**Crystals of two elements: mean nearest-neighbour distance, density and maximum atomic spin moment**

For 7 crystals of two elements we calculated the mean nearest-neighbour distance, density and maximum atomic spin moment with vdW-DF-cx, using SIESTA 5.4.2, and the results are collected in the following table. Note for the mean atomic mass: it comes from the formula alone, not from the calculations.

| crystal | structure | mean nearest-neighbour distance (Å) | density (g/cm³) | mean atomic mass (u) | max. spin moment of an atom (μB) |
|---|---|---|---|---|---|
| FeIr3 | Cu3Au type | 2.6769 | 19.36 | 158 | 2.44 |
| CoI2 | CdI2 type | 2.6748 | 6.45 | 104 | 0.98 |
| CoPd | R-3m | 2.6127 | 10.65 | 83 | 1.80 |
| MnS | R-3m | 2.5285 | 4.47 | 43 | 4.08 |
| MnCl2 | R-3m | 2.5258 | 3.12 | 42 | 4.57 |
| AlCo | CsCl type | 2.4615 | 6.21 | 43 | 0.00 |
| CoNi | P4/mmm | 2.4293 | 9.32 | 59 | 1.61 |

Crystals with a higher density mostly have a higher mean atomic mass as well. CoPd and CoI2 go against this. Although CoPd has the higher density of the two, 10.65 g/cm³ against 6.45 g/cm³, its mean atomic mass is lower, 83 u against 104 u. The comparison between CoI2 and CoPd is settled by volume. With 26.84 Å³ per atom against 12.89 Å³, the atoms of CoI2 are spread out enough that, despite their greater mass, its density ends up lower, since density is the mean atomic mass divided by the volume per atom. Of the crystals in the table, FeIr3 has the highest density, at 19.36 g/cm³, and MnCl2 has the lowest density, at 3.12 g/cm³.